This table contains calculated values of maximum gap near the Fermi level and change in volume per atom for 14 point defects in crystals that contain selenium. The calculations used PBEsol and were carried out in the unnamed plane-wave code.

```
crystal     crystal structure                                               defect  max. gap near the Fermi level (eV)  change in volume (%)
CdSe                   Cmc2_1  6.25% As, −0.8% biaxial strain in the (11-20) plane                                0.44                -0.142
K3NaSe2O8               P-3m1                           Te-doped, cell of 42 atoms                                3.28                 1.742
Ga3CuP2Se2              P-4m2                                               25% Si                                0.60                 1.178
BaAl2Se2S2               Cccm                            O-doped, cell of 28 atoms                                3.17                -2.304
In2Se3                   P6_1                           Cd-doped, cell of 30 atoms                                0.87                -1.180
Cu2ZnSnSe4                I-4                                               25% Cd                                0.22                 5.686
Bi2SeO2                I4/mmm                                             7.69% Te                                0.37                 0.793
Cd4Hg2SeS5                 Cm                           Te-doped, cell of 36 atoms                                0.25                 1.804
Al3CuP2Se2              P-4m2                           Sn-doped, cell of 32 atoms                                0.52                 2.324
MgPb5Se4S2               C2/m                           In-doped, cell of 48 atoms                                0.41                -0.533
Cd3Se2S                    Cm                            P-doped, cell of 36 atoms                                0.55                -0.057
Zn5HgSeS5                P3m1                           Te-doped, cell of 48 atoms                                0.95                 1.692
GaAgSe2                 I-42d                           Cd-doped, cell of 40 atoms                                0.22                 0.851
BeSe              zinc blende                                               3.7% I                                2.45                 1.062
```

Sorting the entries by maximum gap near the Fermi level does not produce any recognizable order in change in volume per atom.